# Crystals of space group R3m, with calculated shear modulus, Poisson's ratio and refractive index

Listed here are 6 crystals of space group R3m together with their shear modulus, Poisson's ratio and refractive index. The values were computed with PBE in the unnamed plane-wave code.

| crystal | shear modulus (GPa) | Poisson's ratio | long-wavelength refractive index |
|---|---|---|---|
| LiYTe2 | 4 | 0.40 | 2.3 |
| SiC | 186 | 0.16 | 2.7 |
| NbCu3Se3S | 23 | 0.23 | 2.7 |
| Sc3AlGaN5 | 120 | 0.26 | 3.0 |
| Al2AsP | 43 | 0.26 | 3.0 |
| ZnPbSeS | 15 | 0.34 | 3.0 |

Among these crystals the shear modulus is highest for SiC (186 GPa) and lowest for LiYTe2 (4 GPa). The data indicate that a lower shear modulus is usually found alongside a higher Poisson's ratio. Compared with NbCu3Se3S, Sc3AlGaN5 has a higher Poisson's ratio, 0.26 against 0.23. Its shear modulus, however, is higher: 120 GPa against 23 GPa.